In this round I calculated density, mean nearest-neighbour distance and density of states near the Fermi level for 21 crystals of space group P4/mmm using VASP with PBE, and I list the values here. The mean atomic mass column is taken from the formulas and not from any of the runs.

```
crystal,density (g/cm³),mean nearest-neighbour distance (Å),DOS within 0.2 eV of the Fermi level (states/eV per atom),mean atomic mass (u)
InPt5As,16.42,2.6372,0.175,166
ZnPt5As,16.47,2.6205,0.460,159
InCuPt2,14.87,2.7950,0.271,142
Nb2CuPt,11.40,2.7068,1.104,111
Mn2FePt,11.52,2.5409,0.896,90
InCu2Ag,9.11,2.7650,0.281,87
AlCu2Ir,10.95,2.5636,0.545,87
TiNbAl2Ru4,8.62,2.6523,0.565,75
SrCaCu2Se4,4.85,2.6398,0.315,71
In2CN,7.83,2.3818,0.479,64
FeCo2SnC,8.85,2.0823,0.705,61
LuTiSO2,6.63,2.1843,0.328,57
Pr2VCrO6,6.85,2.0918,1.826,48
Al4CuRu,4.48,2.5410,0.358,45
WSeO6,5.50,1.8816,0.517,45
Sr2NbAsO6,5.36,2.1595,0.074,44
TiNbAl5Co,4.56,2.6812,0.677,42
NbV3C4,6.30,2.0591,0.552,37
Y2AlFeO6,5.66,2.0151,0.250,36
BaLi2YO5,4.75,2.0747,1.063,36
Sr2VAlO6,5.10,2.0430,0.090,35
```

I looked for a trend between density of states near the Fermi level and density but found none that is clear in these data. I find the highest density of states near the Fermi level for Pr2VCrO6, at 1.826 states/eV per atom, and the lowest density of states near the Fermi level for Sr2NbAsO6, at 0.074 states/eV per atom. For the 3 entries that contain strontium, I get a mean density of states near the Fermi level of 0.160 states/eV per atom. The other crystals give a mean of 0.614 states/eV per atom.

The densities here are likely slightly too low, since PBE usually gives volumes slightly larger than measured.